**Selected crystals of space group P3m1 that contain iodine and their calculated band gaps**

This table gives calculated values of the band gaps for 10 crystals of space group P3m1 that contain iodine. The calculations used LDA and were carried out in Quantum ESPRESSO. Structural relaxation preceded these calculations and was performed with PBE+D3(BJ). Unlike the other quantities, the mean atomic mass is determined by the formula alone and was not calculated.

| crystal | mean atomic mass (u) | band gap (eV) |
|---|---|---|
| Mg2PI | 51.62 | 1.0 |
| Zn4P2IBr | 66.28 | 0.0 |
| Zn2PI | 72.16 | 0.6 |
| Sc2Te2ICl | 84.58 | 0.8 |
| As2Te2ICl | 94.57 | 0.6 |
| CuI | 95.22 | 1.4 |
| Cd2PI | 95.67 | 0.0 |
| Sb2Te2ICl | 110.18 | 0.5 |
| Bi2Te2ICl | 139.25 | 0.9 |
| Hg2PI | 139.76 | 0.0 |

The values given here reveal no systematic dependence of the band gap on the mean atomic mass.